**Density of states near the Fermi level, surface energy and work function of films that contain platinum**

This table holds 13 films that contain platinum. Each row gives the density of states near the Fermi level, surface energy and work function, calculated with LDA in VASP.

```
crystal         crystal structure    film  DOS within 0.2 eV of the Fermi level (states/eV per atom)  surface energy (J/m²)  work function (eV)
PtSn2(111)               fluorite   3.8 Å                                                        0.7                   0.81                4.28
PtTe2(11-20)            CdI2 type   4.1 Å                                                        0.5                   0.83                4.44
PtSn4(001)                   Ccce  12.7 Å                                                        0.5                   0.87                4.50
PtGe(001)                    Pnma   9.1 Å                                                        0.4                   1.47                4.95
NiPtGe2(010)               Pmc2_1   5.9 Å                                                        0.6                   2.03                5.01
NiPtSiGe(001)                P2_1  14.1 Å                                                        0.4                   1.43                5.02
Pt2SiGe(100)               Pmn2_1   5.4 Å                                                        0.4                   1.63                5.03
PdPtSi2(010)               Pmc2_1   5.9 Å                                                        0.5                   2.31                5.16
Pd2Pt4Ge3(010)               Amm2  17.4 Å                                                        0.3                   1.71                5.32
Pt2TeSeS2(010)                 Cm   7.5 Å                                                        0.6                   1.26                5.36
Au2PtIr(11-20)              P-6m2   6.9 Å                                                        1.0                   1.85                5.39
CuPt(110)                    P4mm   5.8 Å                                                        0.9                   2.33                5.64
PtIr(10-10)                  R-3m   5.5 Å                                                        1.6                   2.67                5.67
```

The work function ranges from 4.28 eV for PtSn2(111) to 5.67 eV for PtIr(10-10). Crystals with a higher surface energy mostly have a larger work function as well. An exception is NiPtGe2(010) against Pt2TeSeS2(010): NiPtGe2(010) has the higher surface energy of the two (2.03 J/m² against 1.26 J/m²), yet its work function of 5.01 eV is smaller than that of Pt2TeSeS2(010) (5.36 eV).